Let us work through a set of 15 crystals of space group Pmm2. Their formation energy, volume per atom and density were calculated with VASP 6.6.1 at the PBEsol level and are listed below. The mean atomic mass is not a result of the calculations. It follows directly from the chemical formula. Keep in mind that some of these crystals exist only on paper, and calculations of this kind cannot tell us whether all of them can be made.

```
crystal       formation energy (eV/atom)  mean atomic mass (u)  volume per atom (Å³)  density (g/cm³)
Ti2GaTlS6                          -0.77                  56.2                24.026             3.89
Si5Ge2Sn5                           0.12                  73.3                26.076             4.67
Mg3Zn5Te8                          -0.54                  88.8                29.928             4.93
AlGa7Sb8                           -0.11                  93.1                28.637             5.40
TaSi2GeO8                          -2.23                  36.5                10.863             5.58
AlIn5As4N2                         -0.10                  77.4                22.057             5.83
ZrTi2VSi2Ge2                       -0.49                  54.9                15.257             5.98
Zr4SiGe3                           -0.59                  76.4                20.634             6.15
ZrTaV2Si4                          -0.38                  60.8                14.792             6.83
Zn3CuSn2                            0.10                  82.9                18.732             7.34
Al3Ag5Sb4                           0.10                  92.3                20.580             7.45
VPb2BiO6                           -1.59                  77.0                15.973             8.01
InAg5                              -0.01                 109.0                17.546            10.32
ZrTiTa2N4                          -1.58                  69.6                10.524            10.99
Ni2Pt2WMo3                         -0.17                 122.4                13.971            14.55
```

If we sort by volume per atom, Mg3Zn5Te8 comes out on top with 29.928 Å³ and ZrTiTa2N4 ends up last with 10.524 Å³. In most rows, the volume per atom is smaller when the density is higher. This is a tendency rather than a strict rule.

Compare Al3Ag5Sb4 and TaSi2GeO8. Al3Ag5Sb4 has the higher density, 7.45 g/cm³ against 5.58 g/cm³. But its volume per atom, 20.580 Å³, is larger than the 10.863 Å³ of TaSi2GeO8. Density is mean atomic mass over volume per atom. For Al3Ag5Sb4 the volume per atom is larger, but the mean atomic mass is higher as well (92.3 u against 36.5 u for TaSi2GeO8), and that is what makes Al3Ag5Sb4 the denser one.